For 10 crystals of space group Cm, the minimum direct gaps listed here were calculated with PBEsol+D3(BJ), using SIESTA. Prior to the calculations, PBE was used to relax the crystal structures. Unlike the other columns, the mean atomic mass comes from the formula, not from the calculations.

| crystal | minimum direct gap (eV) | mean atomic mass (u) |
|---|---|---|
| In2SiGeO7 | 2.1 | 40 |
| CsLiH4SO5 | 4.9 | 21 |
| CsKH4SO5 | 4.3 | 24 |
| Al3GaAs3P | 1.4 | 51 |
| CsCuH4SO5 | 2.7 | 26 |
| MgBe3O4 | 5.3 | 14 |
| Zn3HgS4 | 1.2 | 66 |
| GaInO3 | 0.9 | 47 |
| Zn2Al3GaO8 | 2.2 | 29 |
| CsAgH4SO5 | 3.4 | 30 |

Broadly, the minimum direct gap and the mean atomic mass move in opposite directions, with some exceptions. Against this tendency, Al3GaAs3P has a larger minimum direct gap than GaInO3 (1.4 eV against 0.9 eV) but a higher mean atomic mass (51 u against 47 u). On average, the minimum direct gap is 1.5 eV for the 3 crystals that contain gallium, against 3.4 eV for the rest.